Point defects in crystals that contain sulfur: outward shift of the neighbours and defect formation energy

For 9 point defects in crystals that contain sulfur we calculated the outward shift of the neighbours and defect formation energy with PBE+D3(BJ) in the unnamed code. The values are set out in the following table.

```
crystal    crystal structure                                                defect  mean outward shift of neighbours (Å)  defect formation energy (eV)
VMoS4                  P-3m1                           V vacancy, cell of 47 atoms                                  0.07                           5.3
Hf2TeSe2S               P3m1  Hf vacancy (next to 3 Se and 3 Te), cell of 23 atoms                                  0.06                           4.8
NbMoS4                 P-6m2                          Mo vacancy, cell of 23 atoms                                  0.04                           6.8
Sn2TeSeS2               P3m1     Sn-on-Te antisite (site 2 of 2), cell of 36 atoms                                  0.04                          -0.3
GaIn3Se3S               P3m1                          Ga vacancy, cell of 31 atoms                                 -0.53                           2.3
NbWMo2S8                  Cm     Nb-on-Mo antisite (site 1 of 2), cell of 24 atoms                                  0.03                          -0.3
NbWSe2S2                P3m1                    Se-on-W antisite, cell of 24 atoms                                  0.10                           4.8
Bi4Te3S3                P2/m     Bi-on-Te antisite (6-fold site), cell of 30 atoms                                 -0.01                           1.4
WMoS4                  P-3m1                          Mo vacancy, cell of 47 atoms                                 -0.02                           6.9
```

For this set of crystals, knowing the outward shift of the neighbours gives little guide to the defect formation energy.